Summary of band gap, mean nearest-neighbour distance and formation energy for crystals of space group Fm-3m

For 9 crystals of space group Fm-3m, the band gap, mean nearest-neighbour distance and formation energy were calculated with SCAN, using VASP 6.6.1. The results are given in the table below. The mean atomic mass is taken from the formula of each crystal and was not calculated.

```
crystal,band gap (eV),mean atomic mass (u),mean nearest-neighbour distance (Å),formation energy (eV/atom)
Ag3Au,0.00,130.1,2.81,-0.03
KB3H3,5.27,10.7,1.47,-0.35
TaNbIr6,0.00,178.4,2.73,-0.76
Rb2TiCl6,2.45,47.9,2.61,-2.12
NaLaTa2O6,0.00,62.0,2.16,-3.01
Sr2TiSnO6,3.51,43.8,2.13,-3.02
Ba2ZrTiO6,2.78,51.0,2.18,-3.59
SrCaHf2O6,4.26,58.1,2.21,-3.67
Ba2ZrHfO6,3.89,64.0,2.25,-3.73
```

The largest mean nearest-neighbour distance in the table belongs to Ag3Au (2.81 Å), and the smallest belongs to KB3H3 (1.47 Å). In most cases, a larger mean nearest-neighbour distance goes together with a higher mean atomic mass. Compare Rb2TiCl6 and NaLaTa2O6: the mean nearest-neighbour distance is larger for Rb2TiCl6 (2.61 Å as opposed to 2.16 Å), yet the mean atomic mass of Rb2TiCl6 is lower, at 47.9 u against 62.0 u.